Calculations with PET-OMat-S in UPET supply the Young's modulus, maximum zone-centre phonon frequency without LO shift and Poisson's ratio of 9 crystals that contain lithium, and the table collects the results.

<table>
<tr><th>crystal</th><th>structure</th><th>Young's modulus (GPa)</th><th>max. phonon at Γ, no LO shift (cm⁻¹)</th><th>Poisson's ratio</th></tr>
<tr><td>Li2TaNbO6</td><td>R-3</td><td>234</td><td>865.58</td><td>0.22</td></tr>
<tr><td>Li2VO3</td><td>Cc</td><td>190</td><td>693.02</td><td>0.20</td></tr>
<tr><td>Li3TiAl2O6</td><td>C2/m</td><td>185</td><td>638.74</td><td>0.27</td></tr>
<tr><td>LiPSe2</td><td>P4/mmm</td><td>75</td><td>344.50</td><td>0.31</td></tr>
<tr><td>SrLi2Si2</td><td>I4/mmm</td><td>70</td><td>431.41</td><td>0.16</td></tr>
<tr><td>BaLi2Se2</td><td>I4/mmm</td><td>53</td><td>379.14</td><td>0.26</td></tr>
<tr><td>Li18Ga5Si3</td><td>P3m1</td><td>49</td><td>433.15</td><td>0.24</td></tr>
<tr><td>Li4SiGeSe6</td><td>Cm</td><td>36</td><td>449.95</td><td>0.29</td></tr>
<tr><td>Li2CdPb</td><td>Heusler</td><td>33</td><td>267.15</td><td>0.32</td></tr>
</table>

The table suggests that the Young's modulus follows the maximum zone-centre phonon frequency without LO shift in the same direction, so that a higher maximum zone-centre phonon frequency without LO shift generally goes along with a higher Young's modulus. Compare Li4SiGeSe6 with LiPSe2: Li4SiGeSe6 has the higher maximum zone-centre phonon frequency without LO shift, 449.95 cm⁻¹ against 344.50 cm⁻¹, while its Young's modulus of 36 GPa is lower than the 75 GPa of LiPSe2. Li2TaNbO6 stands out with a Young's modulus of 234 GPa, the highest in the table, while the Young's modulus of Li2CdPb, at 33 GPa, is the lowest. A mean Young's modulus of 203 GPa is found for the 3 crystals that contain oxygen, against 53 GPa for all the rest.